This memo covers 11 crystals of the CdI2 type. For each one the table gives lattice parameter c and density of states near the Fermi level, as calculated with r2SCAN+rVV10 in VASP 6.6.1.

| crystal | c (Å) | DOS within 0.2 eV of the Fermi level (states/eV per atom) |
|---|---|---|
| GeSe2 | 6.16 | 0.12 |
| PtSe2 | 5.28 | 0.14 |
| HfTe2 | 6.78 | 0.15 |
| ZrTe2 | 6.74 | 0.22 |
| PdS2 | 4.81 | 0.24 |
| TiTe2 | 6.61 | 0.43 |
| TaS2 | 5.94 | 0.49 |
| NbMo2 | 2.79 | 0.51 |
| ReTe2 | 6.23 | 0.59 |
| Te2C | 6.55 | 0.60 |
| FeBr2 | 6.19 | 0.84 |

Knowing the density of states near the Fermi level of a crystal here tells you little about its lattice parameter c. For TiTe2 0.43 states/eV per atom, ZrTe2 0.22 states/eV per atom, HfTe2 0.15 states/eV per atom, with one element stepping down the periodic table, the density of states near the Fermi level goes down at every step. FeBr2 comes out on top for density of states near the Fermi level with 0.84 states/eV per atom, while GeSe2 sits at the bottom with 0.12 states/eV per atom.